Mean nearest-neighbour distance and lattice parameter b of crystals of space group P-1 that contain oxygen

This page collects the calculated mean nearest-neighbour distance and lattice parameter b of 9 crystals of space group P-1 that contain oxygen, obtained with r2SCAN+D3(BJ)-ATM in the unnamed code. The mean atomic mass follows from the formula alone and was not calculated.

<table>
<tr><th>crystal</th><th>mean nearest-neighbour distance (Å)</th><th>b (Å)</th><th>mean atomic mass (u)</th></tr>
<tr><td>H16C11O2</td><td>1.151</td><td>6.2330</td><td>6.22</td></tr>
<tr><td>H10C15O2</td><td>1.148</td><td>9.3159</td><td>8.23</td></tr>
<tr><td>H5C9SClO</td><td>1.266</td><td>8.7862</td><td>11.57</td></tr>
<tr><td>H5SeC9ClO</td><td>1.275</td><td>8.8467</td><td>14.33</td></tr>
<tr><td>V2O5</td><td>1.663</td><td>6.4872</td><td>25.98</td></tr>
<tr><td>NbAlO4</td><td>1.794</td><td>7.4562</td><td>30.65</td></tr>
<tr><td>H2C6S2I2O</td><td>1.426</td><td>7.5503</td><td>31.38</td></tr>
<tr><td>ZnSn3O4</td><td>2.087</td><td>6.0535</td><td>60.69</td></tr>
<tr><td>Ba2LaRuO6</td><td>2.154</td><td>6.0119</td><td>61.06</td></tr>
</table>

The largest mean nearest-neighbour distance belongs to Ba2LaRuO6 at 2.154 Å, the smallest mean nearest-neighbour distance to H10C15O2 at 1.148 Å. A larger mean nearest-neighbour distance tends to go with a higher mean atomic mass. Not all crystals follow this. H16C11O2 has a larger mean nearest-neighbour distance than H10C15O2 (1.151 Å against 1.148 Å) but a lower mean atomic mass (6.22 u against 8.23 u).